**Calculated surface energy, minimum direct gap, ionisation energy and electron affinity for films with (11-20) faces**

For 10 films with (11-20) faces, I calculated surface energy, minimum direct gap, ionisation energy and electron affinity with HSE06 in VASP, and the table collects them.

```
crystal         crystal structure    film  surface energy (J/m²)  minimum direct gap (eV)  ionisation energy (eV)  electron affinity (eV)
GaSiO3(11-20)               P-31m   9.4 Å                  1.185                      4.8                     8.2                     3.4
BaNiF6(11-20)                R-3m   3.7 Å                  0.251                      4.1                    10.3                     6.2
CaSnO3(11-20)                 R-3  11.0 Å                  1.205                      4.0                     7.3                     3.3
CsIBr2(11-20)                R-3m   6.4 Å                  0.036                      3.4                     7.0                     3.8
AlInAs2(11-20)               P3m1   4.1 Å                  0.482                      2.7                     6.0                     3.4
SrZn2P2(11-20)              P-3m1   4.0 Å                  0.667                      2.2                     4.5                     2.3
In4AsP3(11-20)               P3m1  10.5 Å                  0.558                      1.9                     5.6                     3.8
MgZn2P2(11-20)              P-3m1   7.8 Å                  0.807                      1.6                     5.0                     3.4
Mg3N2(11-20)                 R-3c  10.8 Å                  1.672                      1.4                     3.3                     1.9
BaAgP(11-20)             P6_3/mmc  11.1 Å                  0.788                      0.8                     3.6                     2.8
```

For BaAgP(11-20) the minimum direct gap is 0.8 eV, the smallest in the set, whereas GaSiO3(11-20) reaches 4.8 eV, the largest. In general, a higher ionisation energy comes with a larger minimum direct gap in this table. Compare BaNiF6(11-20) with GaSiO3(11-20): BaNiF6(11-20) has the higher ionisation energy, 10.3 eV against 8.2 eV, while its minimum direct gap of 4.1 eV is smaller than the 4.8 eV of GaSiO3(11-20). For the 4 entries that contain phosphorus, the mean minimum direct gap comes to 1.6 eV. The remaining crystals average 3.4 eV.